Crystals that contain palladium: density, formation energy, density of states near the Fermi level and volume per atom

For 7 crystals that contain palladium, the table gives the density, formation energy, density of states near the Fermi level and volume per atom that r2SCAN calculations in VASP yield.

| crystal | structure | density (g/cm³) | formation energy (eV/atom) | DOS within 0.2 eV of the Fermi level (states/eV per atom) | volume per atom (Å³) |
|---|---|---|---|---|---|
| Pd8Mo | I4/mmm | 11.71 | -0.101 | 0.82 | 14.9 |
| Ti2TaPd3Ge3 | Amm2 | 9.61 | -0.604 | 0.45 | 15.6 |
| AgPd2Sn2 | P3m1 | 9.54 | -0.358 | 0.30 | 19.4 |
| BaCaPd4Sb4 | I4/mmm | 7.39 | -0.697 | 0.33 | 24.5 |
| LiGa2Pd | Heusler | 7.36 | -0.527 | 0.21 | 14.3 |
| MgPd | CsCl type | 6.91 | -0.733 | 0.41 | 15.7 |
| TiPdTe2S2 | P2/m | 5.71 | -0.639 | 0.40 | 23.0 |

When we move to crystals whose formation energy is higher, the density mostly becomes higher too. The tendency does not hold for AgPd2Sn2 and Ti2TaPd3Ge3. Although AgPd2Sn2 has a higher formation energy (-0.358 eV/atom against -0.604 eV/atom), its density is lower than that of Ti2TaPd3Ge3 (9.54 g/cm³ against 9.61 g/cm³). Of all entries, Pd8Mo has the highest density, at 11.71 g/cm³, and TiPdTe2S2 the lowest density, at 5.71 g/cm³.